**Point defects in crystals that contain oxygen: distance to the site's neighbours, density of states near the Fermi level and change in volume per atom**

Below you will find 13 point defects in crystals that contain oxygen. Their distance to the site's neighbours, density of states near the Fermi level and change in volume per atom were computed with PBEsol in VASP.

| crystal | crystal structure | defect | mean distance to neighbours (Å) | DOS within 0.4 eV of the Fermi level (states/eV per atom) | change in volume (%) |
|---|---|---|---|---|---|
| CsO2 | I4/mmm | Ba-doped, cell of 24 atoms | 2.77 | 1.29 | -4.56 |
| Zr3O | R-3c | H-doped, cell of 32 atoms | 2.28 | 0.65 | -0.02 |
| Nb2WMoO8 | Pmmm | 12.5% As | 2.56 | 0.50 | 16.47 |
| Na2Ti2Sb2O | I4/mmm | Mg-doped, cell of 35 atoms | 2.86 | 0.50 | -0.56 |
| Cr2CoO4 | spinel | Mg-doped, cell of 28 atoms | 1.98 | 0.48 | 0.51 |
| VO2 | P4_2/mnm | 25% Bi | 2.22 | 0.43 | 14.52 |
| WO2 | rutile | 25% N | 1.97 | 0.43 | 0.98 |
| LiTiO2 | R-3m | Cl-doped, cell of 28 atoms | 2.29 | 0.38 | 4.52 |
| SrCu2O3 | Cmmm | 8.33% N | 1.88 | 0.34 | 0.27 |
| Cu3Sn4O12 | Im-3 | 12.5% Ge | 1.93 | 0.32 | -2.12 |
| Mg4CoO5 | R-3m | 6.67% N | 2.03 | 0.27 | 0.34 |
| Re3MoO12 | Pmmm | V-doped, cell of 32 atoms | 1.87 | 0.17 | -0.69 |
| Ag5Pb2O6 | P-31m | 16.7% As | 1.90 | 0.14 | -2.50 |

The highest density of states near the Fermi level in the table belongs to Ba-doped CsO2 (1.29 states/eV per atom). The lowest density of states near the Fermi level belongs to Ag5Pb2O6 with 16.7% As (0.14 states/eV per atom). On the whole, a higher density of states near the Fermi level goes with a larger distance to the site's neighbours in this table. Expect some exceptions. Not every pair follows this. For Mg-doped Cr2CoO4 the density of states near the Fermi level is 0.48 states/eV per atom and the distance to the site's neighbours is 1.98 Å. For Cl-doped LiTiO2 they are 0.38 states/eV per atom and 2.29 Å. So the higher density of states near the Fermi level here comes with the smaller distance to the site's neighbours.